Crystals that contain tin: degree of spin polarisation near the Fermi level and net spin moment per atom

For 12 crystals that contain tin, degree of spin polarisation near the Fermi level and net spin moment per atom were computed at the PBE level with FLEUR, as listed below. Before the calculations, each structure was relaxed using PBEsol.

| crystal | structure | degree of spin polarisation (%) | net moment per atom (μB) |
|---|---|---|---|
| SmCuSn | P6_3mc | 87.01 | 1.841 |
| Mn3Fe3GeSn | P-6m2 | 26.20 | 1.321 |
| Mn2GaCo4Sn | R-3m | 76.57 | 1.137 |
| MnSn2 | I4/mcm | 32.72 | 0.690 |
| Fe3RuSn4 | R3 | 66.53 | 0.579 |
| Co2AgSn | Pmm2 | 64.60 | 0.564 |
| FeSnH2 | Cmmm | 54.36 | 0.513 |
| Ca3Ce3Sn2 | Pmmm | 52.57 | 0.500 |
| MnAl2ReSn2 | P-4m2 | 31.29 | 0.447 |
| VMn2Sn | Heusler | 85.83 | 0.241 |
| Sr2RuSnO6 | C2/m | 99.81 | 0.200 |
| CoNiCuSn | F-43m | 27.90 | 0.130 |

Net spin moment per atom and degree of spin polarisation near the Fermi level look unrelated across these entries. The degree of spin polarisation near the Fermi level ranges from 26.20 % for Mn3Fe3GeSn to 99.81 % for Sr2RuSnO6.